### Calculated electronic permittivity and minimum direct gap for crystals that contain fluorine

We calculated the electronic permittivity and minimum direct gap of 15 crystals that contain fluorine with r2SCAN in the unnamed code, and the table collects the results. All structures were taken after a relaxation with PBEsol. Only the mean atomic mass is taken from the formula. The other values are calculated.

```json
[
  {"crystal": "Na2IF", "structure": "R-3m", "electronic relative permittivity": 2.80, "minimum direct gap (eV)": 2.377, "mean atomic mass (u)": 48},
  {"crystal": "RbKBi2F8", "structure": "P2/m", "electronic relative permittivity": 2.57, "minimum direct gap (eV)": 5.223, "mean atomic mass (u)": 58},
  {"crystal": "CaF2", "structure": "rutile", "electronic relative permittivity": 2.03, "minimum direct gap (eV)": 7.649, "mean atomic mass (u)": 26},
  {"crystal": "Na2BrF", "structure": "R-3m", "electronic relative permittivity": 2.41, "minimum direct gap (eV)": 3.754, "mean atomic mass (u)": 36},
  {"crystal": "Sr2ClF3", "structure": "R3m", "electronic relative permittivity": 2.32, "minimum direct gap (eV)": 6.642, "mean atomic mass (u)": 45},
  {"crystal": "CaF2", "structure": "Pnma", "electronic relative permittivity": 2.33, "minimum direct gap (eV)": 8.800, "mean atomic mass (u)": 26},
  {"crystal": "SrCa2F6", "structure": "P-3m1", "electronic relative permittivity": 2.19, "minimum direct gap (eV)": 8.031, "mean atomic mass (u)": 31},
  {"crystal": "CaF2", "structure": "Pmc2_1", "electronic relative permittivity": 2.18, "minimum direct gap (eV)": 7.508, "mean atomic mass (u)": 26},
  {"crystal": "Sr2CaF6", "structure": "Immm", "electronic relative permittivity": 2.18, "minimum direct gap (eV)": 7.825, "mean atomic mass (u)": 37},
  {"crystal": "Ca2ClF3", "structure": "R3m", "electronic relative permittivity": 2.40, "minimum direct gap (eV)": 6.713, "mean atomic mass (u)": 29},
  {"crystal": "CsAs4F13", "structure": "I-4", "electronic relative permittivity": 2.28, "minimum direct gap (eV)": 6.032, "mean atomic mass (u)": 38},
  {"crystal": "CaF2", "structure": "P4/mmm", "electronic relative permittivity": 2.23, "minimum direct gap (eV)": 6.437, "mean atomic mass (u)": 26},
  {"crystal": "Ba2ClF3", "structure": "R3m", "electronic relative permittivity": 2.39, "minimum direct gap (eV)": 6.658, "mean atomic mass (u)": 61},
  {"crystal": "CaF2", "structure": "fluorite", "electronic relative permittivity": 2.20, "minimum direct gap (eV)": 8.357, "mean atomic mass (u)": 26},
  {"crystal": "Pb2ClF3", "structure": "R3m", "electronic relative permittivity": 3.42, "minimum direct gap (eV)": 4.468, "mean atomic mass (u)": 84}
]
```

The minimum direct gap and the electronic permittivity tend to move in opposite directions: a larger minimum direct gap usually means a lower electronic permittivity. CaF2 (Pnma) and CaF2 (Pmc2_1) go against this tendency: CaF2 (Pnma) has the larger minimum direct gap (8.800 eV against 7.508 eV), yet its electronic permittivity, 2.33, is higher than that of CaF2 (Pmc2_1), 2.18.